### Point defects in crystals that contain tantalum with their calculated distance to the site's neighbours and change in volume per atom

The table lists the distance to the site's neighbours and change in volume per atom of 10 point defects in crystals that contain tantalum. All values were calculated with r2SCAN in the unnamed code.

| crystal | crystal structure | defect | mean distance to neighbours (Å) | change in volume (%) |
|---|---|---|---|---|
| TaPbS2 | P6_3/mmc | 25% Ga | 2.7401 | -2.3 |
| TaAs | I4_1md | Ti-doped, cell of 36 atoms | 2.5954 | -0.2 |
| BaSrTa2O6 | P4/mmm | N-doped, cell of 40 atoms | 1.9520 | 0.1 |
| Ta3S5 | P1 | 5% Cl | 2.5432 | 0.2 |
| K2TaSbO6 | P4/mmm | 3.33% N | 2.0298 | 0.5 |
| TaSiC2 | P3m1 | P-doped, cell of 48 atoms | 2.1898 | 2.1 |
| Hf2Ta2NbC5 | R3m | Pb-doped, cell of 30 atoms | 2.3858 | 2.8 |
| ScTaC2 | R-3m | S-doped, cell of 28 atoms | 2.4526 | 3.2 |
| TaNb3Se8 | P2/m | Sb-doped, cell of 24 atoms | 2.7964 | 3.8 |
| Ta2O5 | Pmmn | 10% Si | 2.6088 | 9.9 |

Knowing the change in volume per atom of a crystal here says little about its distance to the site's neighbours. The distance to the site's neighbours ranges from 1.9520 Å for N-doped BaSrTa2O6 to 2.7964 Å for Sb-doped TaNb3Se8. Crystals that contain oxygen, 3 in all, average 2.1969 Å in distance to the site's neighbours, against 2.5290 Å for the rest.